Using GPAW at the r2SCAN level, the band gaps were computed for 16 crystals of space group R-3, and the table below reports them. Before these calculations, the crystal structures had been relaxed with a different method, PBEsol. While the other values are calculated, the mean atomic mass is simply obtained from the chemical formula.

| crystal | band gap (eV) | mean atomic mass (u) |
|---|---|---|
| CaCdC2O6 | 4.3 | 27.3 |
| MgGeO3 | 4.7 | 29.0 |
| ZnCdC2O6 | 4.0 | 29.8 |
| MnNiO3 | 1.7 | 32.3 |
| Na3YCl6 | 6.0 | 37.1 |
| CsBrF6 | 4.3 | 40.9 |
| MnSnO3 | 0.7 | 44.3 |
| Sr2TaAlO6 | 4.2 | 47.9 |
| Ba2SrRuO6 | 0.0 | 55.9 |
| K6InAuS4 | 0.9 | 56.2 |
| ZrAg2WO6 | 1.7 | 58.7 |
| InCu6AuS4 | 0.0 | 68.4 |
| Cu3BiS3 | 0.9 | 70.8 |
| Ba2TaBiO6 | 2.8 | 76.1 |
| Hg2GePbO6 | 0.0 | 77.7 |
| Rh3Se8 | 0.0 | 85.5 |

If the crystals that contain sulfur are taken separately, their 3 values of band gap average 0.6 eV, whereas the others average 2.6 eV. The two properties tend to move in opposite directions: where the band gap is larger, the mean atomic mass is usually lower. Not every pair fits the tendency. The band gap of Ba2TaBiO6 (2.8 eV) is larger than that of MnSnO3 (0.7 eV), but the mean atomic mass of Ba2TaBiO6, 76.1 u, is higher than the 44.3 u found for MnSnO3.